# Tin vacancies in crystals that contain tin and their calculated defect formation energy, outward shift of the neighbours and maximum shift of a host atom

Calculations with SevenNet 0.13.0 at the SevenNet-0 level yielded the defect formation energy, outward shift of the neighbours and maximum shift of a host atom reported below for 10 tin vacancies in crystals that contain tin.

```
crystal    crystal structure                                       defect  defect formation energy (eV)  mean outward shift of neighbours (Å)  max. shift of a host atom (Å)
Hf2SnC              P6_3/mmc                 Sn vacancy, cell of 31 atoms                          1.44                                   0.0                           0.02
SnPb2S3                P-3m1                 Sn vacancy, cell of 23 atoms                          1.00                                   0.1                           0.08
SnO2                I4_1/amd                 Sn vacancy, cell of 29 atoms                         11.04                                   0.1                           0.13
GeSn3O8                 C2/m   Sn vacancy (site 2 of 2), cell of 35 atoms                         11.11                                   0.1                           0.16
InAg6Sn                 Pmm2                 Sn vacancy, cell of 31 atoms                         −0.23                                  −0.1                           0.22
Cs2SnI6                Fm-3m                 Sn vacancy, cell of 35 atoms                          4.00                                  −0.1                           0.23
MgZnSn2O6                 R3   Sn vacancy (site 1 of 2), cell of 39 atoms                          9.32                                   0.2                           0.32
SiGe7Sn2                  Cm  Sn vacancy (next to 4 Ge), cell of 29 atoms                          1.09                                  −0.4                           0.52
SiSnC2                  P3m1   Sn vacancy (site 2 of 3), cell of 35 atoms                          4.89                                   0.0                           0.54
GeSn                    P3m1  Sn vacancy (next to 4 Ge), cell of 31 atoms                          0.91                                  −0.7                           2.36
```

Across the table, the outward shift of the neighbours generally follows the defect formation energy: where the defect formation energy is higher, the outward shift of the neighbours is usually larger too. For the Sn vacancy in Cs2SnI6 and the Sn vacancy in SnPb2S3 the tendency does not hold. With 4.00 eV, the defect formation energy of the Sn vacancy in Cs2SnI6 is higher than the 1.00 eV of the Sn vacancy in SnPb2S3, yet its outward shift of the neighbours, −0.1 Å, is smaller than 0.1 Å. We treat the defects as neutral and give their energies for the exchange of atoms with the pure elements.